Computed work function, density of states near the Fermi level and maximum atomic spin moment of selected films with (110) faces

The work function, density of states near the Fermi level and maximum atomic spin moment of 15 films with (110) faces were computed with VASP 6.6.1, using r2SCAN, and are shown in the following table. Structural relaxation was done beforehand, with PBE.

\begin{tabular}{lrrrrr}
\hline
crystal & crystal structure & film & work function (eV) & DOS within 0.2 eV of the Fermi level (states/eV per atom) & max. spin moment of an atom (μB) \\
\hline
MnCoPd2(110) & Pmmm & 4.4 Å & 4.73 & 0.53 & 4.2 \\
MnNiAs(110) & half-Heusler & 6.0 Å & 4.49 & 0.40 & 4.1 \\
MnFeCoPt(110) & P4mm & 6.1 Å & 4.75 & 0.54 & 4.1 \\
MnNi(110) & CsCl type & 10.3 Å & 4.55 & 0.56 & 4.0 \\
MnGa(110) & P4/mmm & 3.8 Å & 4.35 & 0.64 & 3.9 \\
CrAu4(110) & I4/m & 4.6 Å & 5.13 & 0.41 & 3.9 \\
Fe2NiRu(110) & P4/mmm & 8.4 Å & 4.77 & 0.69 & 3.3 \\
FeNi2Pt(110) & Pmmm & 6.4 Å & 5.07 & 0.83 & 3.3 \\
Fe3Co2Pt(110) & P4/mmm & 5.9 Å & 4.90 & 0.60 & 3.2 \\
Fe3Ni2(110) & I4/mmm & 7.1 Å & 4.48 & 0.99 & 3.2 \\
FeCoNi2(110) & Pmm2 & 4.1 Å & 4.89 & 0.83 & 3.1 \\
CoNiPt2(110) & Pmmm & 4.4 Å & 5.24 & 1.05 & 2.3 \\
Co2NiIr(110) & Pmmm & 6.3 Å & 5.08 & 0.86 & 2.1 \\
CoNiCu(110) & I4mm & 7.1 Å & 4.56 & 0.90 & 2.0 \\
AlCoCu(110) & half-Heusler & 3.9 Å & 4.24 & 0.55 & 1.5 \\
\hline
\end{tabular}

No crystal in the table exceeds the maximum atomic spin moment of MnCoPd2(110), which is 4.2 μB, and none falls below that of AlCoCu(110), which is 1.5 μB. As a rule, the density of states near the Fermi level is lower where the maximum atomic spin moment is larger, though the rule is not strict. The tendency does not hold for FeNi2Pt(110) and AlCoCu(110). With 3.3 μB against 1.5 μB, FeNi2Pt(110) has the larger maximum atomic spin moment, but with 0.83 states/eV per atom against 0.55 states/eV per atom, its density of states near the Fermi level is higher. The mean maximum atomic spin moment is 4.1 μB for the 5 crystals that contain manganese and 2.8 μB for all others.